**Crystals of three elements: effective electron mass, maximum zone-centre phonon frequency without LO shift, minimum optical phonon frequency and density from calculation**

We calculated the effective electron mass, maximum zone-centre phonon frequency without LO shift, minimum optical phonon frequency and density of 7 crystals of three elements using TPSS as implemented in VASP. The table below collects the values.

| crystal | structure | electron mass (mₑ) | max. phonon at Γ, no LO shift (cm⁻¹) | min. optical phonon at Γ (cm⁻¹) | density (g/cm³) |
|---|---|---|---|---|---|
| KPbF3 | cubic perovskite | 0.76 | 192 | -97.1 | 4.5 |
| SnSiO4 | Pc | 0.64 | 1071 | 49.4 | 3.6 |
| YGaN2 | R-3m | 0.41 | 578 | 88.3 | 6.4 |
| TaFeSb | half-Heusler | 0.34 | 279 | 183.8 | 11.5 |
| Mg4HfN4 | P-43m | 0.33 | 665 | 196.5 | 4.6 |
| HfSnO3 | cubic perovskite | 0.24 | 595 | -173.2 | 8.2 |
| Al4SbAs3 | P-43m | 0.17 | 383 | 83.2 | 3.8 |

Across these crystals, the effective electron mass and the density appeared to vary independently. Among these crystals, KPbF3 had the largest effective electron mass, at 0.76 mₑ, and Al4SbAs3 the smallest, at 0.17 mₑ. In the table of phonon frequencies, a negative value stood for an imaginary frequency, which meant that the structure was not stable in this form.